Distance to the site's neighbours and change in volume per atom across point defects in crystals that contain tungsten, as calculated

GPAW calculations at the r2SCAN level supplied the distance to the site's neighbours and change in volume per atom of the 7 point defects in crystals that contain tungsten collected here.

| crystal | crystal structure | defect | mean distance to neighbours (Å) | change in volume (%) |
|---|---|---|---|---|
| Al12W | Im-3 | In-doped, cell of 26 atoms | 2.8996 | 1.78 |
| W3MoSi8 | Cmmm | 12.5% Ge | 2.6575 | 1.47 |
| Nb3W2C2N3 | P3m1 | 25% B | 2.2422 | 0.90 |
| TaWMo2P4 | Amm2 | 25% S | 2.4747 | −0.12 |
| TiWGe2 | Pmm2 | 25% Ga | 2.8216 | −0.14 |
| WMo2Si6 | C222 | Re-doped, cell of 36 atoms | 2.6177 | −0.18 |
| ReW | Cmmm | 25% Mn | 2.6925 | −2.17 |

Knowing the distance to the site's neighbours of a crystal here says little about its change in volume per atom. No other crystal in the table reaches the distance to the site's neighbours of In-doped Al12W, 2.8996 Å, and none falls below that of Nb3W2C2N3 with 25% B, 2.2422 Å.